Results for point defects in crystals that contain tellurium: change in volume per atom and distance to the site's neighbours

For each of 14 point defects in crystals that contain tellurium, we calculated the change in volume per atom and distance to the site's neighbours with MACE-MPA-0+D3(BJ), using MACE, and the results are collected in the table below.

| crystal | crystal structure | defect | change in volume (%) | mean distance to neighbours (Å) |
|---|---|---|---|---|
| MgZn2Cd2Te5 | Imm2 | 20% As | -2.87 | 2.5741 |
| MgCdTe2 | R3m | Al-doped, cell of 28 atoms | -2.37 | 2.6389 |
| WMoTe2Se2 | P3m1 | As-doped, cell of 24 atoms | -1.41 | 2.5604 |
| W2TeSe2S | P3m1 | P-doped, cell of 24 atoms | -1.14 | 2.4071 |
| BiSb3Te4Se2 | R3m | 11.1% Mg | -1.05 | 2.8981 |
| BiSb5Te6 | P3m1 | S-doped, cell of 36 atoms | -0.97 | 2.7024 |
| W3MoTe2Se6 | Pmm2 | Sb-doped, cell of 24 atoms | -0.85 | 2.7467 |
| Bi2Te2S | R-3m | As-doped, cell of 35 atoms | -0.82 | 2.9019 |
| Sb4Te5Se | P2/m | As-doped, cell of 40 atoms | -0.68 | 2.9667 |
| GaInTeSe | R3m | Sb-doped, −2.4% biaxial strain in the (0001) plane, cell of 28 atoms | 0.06 | 2.7709 |
| Ga3InTeS3 | P3m1 | Pb-doped, cell of 32 atoms | 0.81 | 2.9377 |
| Cd2TeSe | P3m1 | Bi-doped, cell of 32 atoms | 1.18 | 2.9913 |
| HgZnTe2 | R3m | In-doped, cell of 28 atoms | 1.61 | 2.8553 |
| ScSbTe2Se | Cm | Sn-doped, cell of 30 atoms | 1.99 | 3.2631 |

At one end of the range is Sn-doped ScSbTe2Se, whose change in volume per atom is largest in the table at 1.99 %, and at the other end is MgZn2Cd2Te5 with 20% As, whose change in volume per atom is smallest, at -2.87 %. A larger change in volume per atom and a larger distance to the site's neighbours tend to go together in these crystals, even if not every crystal fits the pattern.

Not every pair follows this pattern. Compare In-doped HgZnTe2 and As-doped Sb4Te5Se: In-doped HgZnTe2 has the larger change in volume per atom, 1.61 % to -0.68 %, and still its distance to the site's neighbours, 2.8553 Å, is smaller than the 2.9667 Å of As-doped Sb4Te5Se. We see a further exception when P-doped W2TeSe2S is compared with MgZn2Cd2Te5 with 20% As. Here P-doped W2TeSe2S has the larger change in volume per atom, -1.14 % against -2.87 % for MgZn2Cd2Te5 with 20% As. Its distance to the site's neighbours, however, is smaller: 2.4071 Å for P-doped W2TeSe2S and 2.5741 Å for MgZn2Cd2Te5 with 20% As.